Crystals that contain nickel, maximum atomic spin moments

The numbers in this table are calculated, not measured: maximum atomic spin moments for 6 crystals that contain nickel, from AM05 runs in VASP. Structures come from an earlier relaxation with r2SCAN. For the mean atomic mass, the formula is all we need, so it isn't a result of the calculations.

```
crystal	structure	max. spin moment of an atom (μB)	mean atomic mass (u)
LiNiP2O7	C2	0.80	21.78
Co3Ni4Cu3	P3m1	1.72	60.22
NbNiO4	P2/c	0.71	35.93
FeNi3	Cu3Au type	2.85	57.98
MnCo5Ni2	I4/mmm	2.86	58.37
FeNiPt2	P4/mmm	3.15	126.17
```

The maximum atomic spin moment of FeNiPt2 is largest in the table at 3.15 μB, while that of NbNiO4 is smallest at 0.71 μB. Mean atomic mass and maximum atomic spin moment tend to go up together here: where the mean atomic mass is higher, the maximum atomic spin moment is mostly larger as well. Not every pair follows it. For Co3Ni4Cu3 the mean atomic mass is 60.22 u and for FeNi3 it is 57.98 u, but the maximum atomic spin moment of Co3Ni4Cu3 (1.72 μB) is smaller than that of FeNi3 (2.85 μB).